Below are 8 crystals of two elements with their density of states near the Fermi level and mean nearest-neighbour distance. The values were calculated with WC, using SIESTA 5.4.2.

```
crystal	structure	DOS within 0.2 eV of the Fermi level (states/eV per atom)	mean nearest-neighbour distance (Å)
LaTe	rock salt	0.673	3.210
CaCd2	Imma	0.602	2.990
AlSn	NiAs type	0.451	2.844
RhBi	NiAs type	0.654	2.792
Cu3Sn	Fm-3m	0.204	2.632
AlCu	CsCl type	0.312	2.562
TiP	rock salt	0.635	2.471
Cu2F3	R-3c	0.919	2.064
```

The density of states near the Fermi level does not follow the mean nearest-neighbour distance in any clear way in this set.